The table below lists gap between filled and empty levels and maximum atomic spin moment for 8 point defects in crystals that contain manganese, all calculated with r2SCAN+rVV10 in the unnamed plane-wave code. All structures used here come from an earlier relaxation with r2SCAN.

```
crystal     crystal structure                                                defect  gap between filled and empty levels (eV)  max. spin moment of an atom (μB)
MnHO2                  P2_1/c                             N-doped, cell of 32 atoms                                     0.633                              3.24
MnAlO3                    P-1                            Zn-doped, cell of 30 atoms                                     0.503                              3.25
MnMoO4                   P2/c                   Mn-on-Mo antisite, cell of 24 atoms                                     0.000                              3.49
MnIn2O4                spinel                             N-doped, cell of 28 atoms                                     0.333                              4.07
MnS                     I-4m2                            Ga-doped, cell of 32 atoms                                     0.218                              4.13
Rb2MnS2                  Ibam                          Mn vacancy, cell of 29 atoms                                     0.000                              4.13
MnF2                 P4_2/mnm                            Ga-doped, cell of 24 atoms                                     0.138                              4.22
MgMnCr4Se8              F-43m  Se vacancy (next to 3 Cr and 1 Mn), cell of 27 atoms                                     0.000                              4.41
```

- Sorting by gap between filled and empty levels mostly sorts by maximum atomic spin moment in reverse: crystals with a larger gap between filled and empty levels generally show a smaller maximum atomic spin moment.
- Ga-doped MnS and the Mn-on-Mo antisite in MnMoO4 are a case where it does not hold. Ga-doped MnS has 0.218 eV for gap between filled and empty levels and the Mn-on-Mo antisite in MnMoO4 has 0.000 eV, yet the maximum atomic spin moment of Ga-doped MnS is larger, at 4.13 μB against 3.49 μB.
- Crystals that contain oxygen (4 of them) average 0.367 eV in gap between filled and empty levels, compared with 0.089 eV for the remainder.